Table of minimum direct gaps for crystals of three elements

I calculated the minimum direct gaps for 14 crystals of three elements with HSE06@PBE, using GPAW, and list the results below. Structural relaxation was done separately, with PBE, before these runs. The mean atomic mass column comes from the formula alone, not from the calculations.

```
crystal          structure  minimum direct gap (eV)  mean atomic mass (u)
Na3AsSe4           P-42_1c                      1.4                  57.5
YInN2               P4/nmm                      1.9                  57.9
Zr3HfS8                 P1                      2.0                  59.1
Al5As2P3              Imm2                      2.2                  37.8
AlGa5P6                 Cm                      2.4                  46.8
AlInS3                 R3c                      2.4                  47.6
Zr3Ge3N8              R-3m                      2.7                  43.1
CaRh2O4             spinel                      3.0                  44.3
CsGeI3              P2_1/m                      3.4                 117.2
BaZnO2              P3_121                      3.9                  58.7
SiC3O8                P3m1                      4.2                  16.0
YNbO4                 Cmmm                      4.4                  41.0
CsHgF3    cubic perovskite                      4.7                  78.1
SiGeO4            P2_12_12                      4.8                  27.5
```

For these crystals, mean atomic mass and minimum direct gap appear unrelated. The minimum direct gap is largest for SiGeO4 and smallest for Na3AsSe4.